## A computational survey of maximum atomic spin moments in crystals that contain scandium

For 10 crystals that contain scandium, the maximum atomic spin moments were determined by calculation. The method was r2SCAN+rVV10 and the code was VASP 6.6.1. Structural relaxation was carried out beforehand at the PBEsol level. The mean atomic mass listed in the table is obtained from the composition alone and not from the calculations.

```
crystal     structure  mean atomic mass (u)  max. spin moment of an atom (μB)
ScTiO3            R3c                    28                               0.8
ScFeO3            R3c                    30                               4.0
Sc3FeC4          Immm                    30                               1.1
ErScP2O8        I-4m2                    34                               2.9
ScFe2BiO6          R3                    46                               3.8
GdScO3           P3m1                    50                               6.7
LaScFeBiO6         R3                    54                               4.1
ScNi5          P6/mmm                    56                               0.5
LaScRuBiO6         R3                    59                               0.8
ScFeBi2O6          R3                    61                               4.1
```

For the crystals listed, knowledge of the mean atomic mass gives little indication of the maximum atomic spin moment. GdScO3 shows the largest maximum atomic spin moment of the set (6.7 μB). At the other end lies ScNi5, with 0.5 μB.